Using the unnamed code with PBEsol, we computed the lattice parameter a and density of 8 crystals of space group I4_1/amd that contain carbon. The table gives the values.

| crystal | a (Å) | density (g/cm³) |
|---|---|---|
| TiTaC2 | 4.370 | 10.05 |
| TiNbC2 | 4.375 | 6.53 |
| HfTiC2 | 4.470 | 9.35 |
| ZrTiC2 | 4.507 | 5.95 |
| HfNbC2 | 4.520 | 10.60 |
| ZrTaC2 | 4.541 | 10.48 |
| Sc2C | 4.594 | 3.35 |
| ZrHfC2 | 4.638 | 9.78 |

At the top of the range for lattice parameter a was ZrHfC2 with 4.638 Å. At the bottom was TiTaC2 with 4.370 Å. Across the table, the density gave no clear indication of the lattice parameter a. Taking only the 4 crystals that contain titanium gave a mean lattice parameter a of 4.431 Å. The other crystals averaged 4.573 Å.